This section reports the band gap on the k-point mesh, lattice parameter a and maximum atomic spin moment of 9 crystals of space group I-42d that contain fluorine. The values were calculated with VASP, using PBE+U. Zero stands for any gap under 0.1 eV. The mean atomic mass listed for each crystal is fixed by its formula rather than computed.

| crystal | gap on the k-point mesh (eV) | mean atomic mass (u) | a (Å) | max. spin moment of an atom (μB) |
|---|---|---|---|---|
| MnBi2F12 | 1.2 | 47 | 8.157 | 4.7 |
| V2CdF12 | 3.2 | 29 | 7.999 | 0.0 |
| FeSb2F12 | 2.6 | 35 | 7.883 | 3.8 |
| MnIr2F12 | 0.0 | 44 | 7.776 | 4.7 |
| NiSb2F12 | 4.3 | 35 | 7.669 | 1.9 |
| MnAs2F12 | 3.9 | 29 | 7.666 | 4.7 |
| FeAs2F12 | 3.0 | 29 | 7.595 | 3.8 |
| MgV2F12 | 3.1 | 24 | 7.555 | 0.0 |
| NiP2F12 | 4.4 | 23 | 7.156 | 1.9 |

Of the crystals listed, MnBi2F12 has the largest lattice parameter a, 8.157 Å, and NiP2F12 has the smallest lattice parameter a, 7.156 Å. When the crystals are compared in pairs, the one with the larger lattice parameter a usually also has the higher mean atomic mass. This does not hold for V2CdF12 compared with NiSb2F12. With a larger lattice parameter a, 7.999 Å versus 7.669 Å, V2CdF12 nonetheless has a lower mean atomic mass, 29 u versus 35 u.